## Calculated bulk modulus, Poisson's ratio and heat capacity at 300 K for crystals that contain nitrogen

Below are 10 crystals that contain nitrogen. Their bulk modulus, Poisson's ratio and heat capacity at 300 K come from calculations with PET-OMAD-S, run in UPET.

\begin{tabular}{lrrrr}
\hline
crystal & structure & bulk modulus (GPa) & Poisson's ratio & isobaric heat capacity at 300 K (J/(K·mol of atoms)) \\
\hline
Hf3TiN4 & Pm-3m & 248.3 & 0.2407 & 19.7 \\
Hf4C3N & Pm-3m & 240.4 & 0.2111 & 19.3 \\
ScHfN2 & P4/mmm & 226.0 & 0.1902 & 19.1 \\
B3P2N & Imm2 & 201.9 & 0.1760 & 13.7 \\
Sc3InN4 & I4/mmm & 195.3 & 0.2224 & 19.9 \\
AlIn2N3 & P3m1 & 148.1 & 0.3204 & 18.6 \\
Ga4PN3 & P-43m & 141.1 & 0.2660 & 19.6 \\
ScInN2 & P-4m2 & 136.4 & 0.3568 & 19.3 \\
Ga4P3N & P-43m & 95.2 & 0.2552 & 21.3 \\
Ca2MgC3N6 & C2/m & 78.5 & 0.3685 & 17.1 \\
\hline
\end{tabular}

For most crystals here, the Poisson's ratio and the bulk modulus change in opposite directions. A higher Poisson's ratio usually comes with a lower bulk modulus. The tendency does not hold everywhere. Take Hf3TiN4 and B3P2N. The Poisson's ratio of Hf3TiN4 is 0.2407 and that of B3P2N is 0.1760, so Hf3TiN4 has the higher Poisson's ratio. Even so, the bulk modulus of Hf3TiN4 is higher than that of B3P2N, 248.3 GPa compared with 201.9 GPa. For the bulk modulus, the two ends of the range are Hf3TiN4 and Ca2MgC3N6. Hf3TiN4 sits at the top with 248.3 GPa, and Ca2MgC3N6 sits at the bottom with 78.5 GPa.